## Minimum direct gaps of crystals that contain indium

We calculated the minimum direct gaps of 8 crystals that contain indium with PBEsol in GPAW 26.7.0. The results are collected in the table below. All structures had first been relaxed with r2SCAN. The properties were then calculated with another method. The mean atomic mass follows from the chemical formula alone, so it is not a calculated result.

| crystal | structure | minimum direct gap (eV) | mean atomic mass (u) |
|---|---|---|---|
| AlIn7P8 | P-42m | 0.8 | 67.41 |
| Zr2InAgO6 | I-42m | 1.1 | 50.11 |
| In3BN4 | Pm | 0.2 | 51.41 |
| LiInSe2 | I-42d | 1.6 | 69.93 |
| AlGa2InP4 | P-42m | 1.4 | 50.64 |
| YScInN3 | C2/m | 1.0 | 48.45 |
| InBN2 | P-4m2 | 0.9 | 38.41 |
| AlGa2InO6 | R3 | 2.8 | 37.72 |

AlGa2InO6 has the largest minimum direct gap, 2.8 eV. In3BN4 has the smallest, 0.2 eV. For these crystals, the mean atomic mass and the minimum direct gap are not related in any obvious way. Split the table in two groups. The 3 crystals that contain nitrogen have a mean minimum direct gap of 0.7 eV, and all others have a mean of 1.5 eV.